**Table of lattice parameter a, band gap and density: crystals with the rock-salt structure**

The table below lists the lattice parameter a, band gap and density of 8 crystals with the rock-salt structure, all calculated with PBE+rVV10L in VASP.

\begin{tabular}{lrrr}
\hline
crystal & a (Å) & band gap (eV) & density (g/cm³) \\
\hline
CaSe & 5.93 & 1.99 & 3.80 \\
CdO & 4.76 & 0.00 & 7.92 \\
SrTe & 6.68 & 1.66 & 4.80 \\
TiN & 4.24 & 0.00 & 5.40 \\
MgO & 4.23 & 4.53 & 3.53 \\
LaP & 6.03 & 0.00 & 5.16 \\
BaTe & 7.04 & 1.49 & 5.05 \\
InP & 5.51 & 0.00 & 5.78 \\
\hline
\end{tabular}

Taken across the table, the crystals with the larger band gap mostly show the lower density.